For this numerical experiment the substitution energy and maximum gap near the Fermi level of 8 silver-doped crystals were calculated with r2SCAN, using VASP, and the results are collected in the following table.

```
crystal    crystal structure                      defect  substitution energy (eV)  max. gap near the Fermi level (eV)
CaMgF4                P4/mmm  Ag-doped, cell of 24 atoms                     9.374                                5.29
LiCl               rock salt  Ag-doped, cell of 54 atoms                     3.208                                5.10
ZnMoO4                  P2/c  Ag-doped, cell of 24 atoms                     3.673                                1.23
MgZn5O6                   Cm  Ag-doped, cell of 36 atoms                     4.201                                1.18
TiSnO3                  P4mm  Ag-doped, cell of 30 atoms                     1.908                                0.97
CuSbS2                  Pnma  Ag-doped, cell of 32 atoms                     0.952                                0.75
CdSnP2                 I-42d  Ag-doped, cell of 32 atoms                     1.333                                0.73
Cu2ZnSnS4              I-42m  Ag-doped, cell of 32 atoms                     1.631                                0.39
```

As a rule, though not without exceptions, the crystals with a larger maximum gap near the Fermi level are also those with a higher substitution energy. An exception to the trend appears when Ag-doped LiCl is compared with Ag-doped MgZn5O6. The maximum gap near the Fermi level of Ag-doped LiCl, 5.10 eV, is larger than that of Ag-doped MgZn5O6, 1.18 eV, and still its substitution energy is lower, 3.208 eV against 4.201 eV. The same kind of deviation also occurs for Ag-doped CuSbS2 relative to Ag-doped Cu2ZnSnS4, where a larger maximum gap near the Fermi level (0.75 eV versus 0.39 eV) is accompanied by a substitution energy that is lower (0.952 eV versus 1.631 eV). Averaged over the 3 crystals that contain tin, the maximum gap near the Fermi level comes to 0.70 eV, compared with 2.71 eV for the others. Energies of the defects are given for neutral defects and for exchange of atoms with the pure elements.